## Computed electron mean free path at 300 K, mean nearest-neighbour distance, formation energy and electron–phonon coupling constant for crystals that contain indium

For 11 crystals that contain indium, the electron mean free path at 300 K, mean nearest-neighbour distance, formation energy and electron–phonon coupling constant have been calculated with r2SCAN, using the unnamed plane-wave code. The results are collected in the table below.

<table>
<tr><th>crystal</th><th>structure</th><th>electron mean free path at 300 K (nm)</th><th>mean nearest-neighbour distance (Å)</th><th>formation energy (eV/atom)</th><th>electron–phonon coupling λ</th></tr>
<tr><td>SrMg2InSn</td><td>I4mm</td><td>19</td><td>3.02</td><td>-0.48</td><td>0.206</td></tr>
<tr><td>InCu6Sn</td><td>P-6m2</td><td>13</td><td>2.60</td><td>0.01</td><td>0.338</td></tr>
<tr><td>In2Ni3Sn</td><td>P6/mmm</td><td>14</td><td>2.61</td><td>-0.22</td><td>0.204</td></tr>
<tr><td>Ti2InW</td><td>P4/mmm</td><td>5</td><td>2.78</td><td>-0.23</td><td>0.447</td></tr>
<tr><td>InCu7</td><td>Fm-3m</td><td>23</td><td>2.62</td><td>0.04</td><td>0.206</td></tr>
<tr><td>Mg2InN</td><td>R-3m</td><td>6</td><td>2.40</td><td>-0.56</td><td>0.649</td></tr>
<tr><td>InCuPd2</td><td>P4/mmm</td><td>24</td><td>2.75</td><td>-0.43</td><td>0.166</td></tr>
<tr><td>In2Rh</td><td>antifluorite</td><td>12</td><td>2.74</td><td>-0.40</td><td>0.359</td></tr>
<tr><td>InNi3Sn2</td><td>P6/mmm</td><td>20</td><td>2.61</td><td>-0.24</td><td>0.149</td></tr>
<tr><td>Hf2InC</td><td>P6_3/mmc</td><td>16</td><td>2.48</td><td>-0.85</td><td>0.173</td></tr>
<tr><td>InAg5</td><td>R32</td><td>26</td><td>2.92</td><td>-0.04</td><td>0.220</td></tr>
</table>

On the whole, electron–phonon coupling constant and electron mean free path at 300 K move in opposite directions across the table, although individual crystals depart from this. This does not hold for InAg5 and Hf2InC. The electron–phonon coupling constant is 0.220 for InAg5 and 0.173 for Hf2InC, while the electron mean free path at 300 K is 26 nm and 16 nm, so the electron mean free path at 300 K of InAg5 is longer.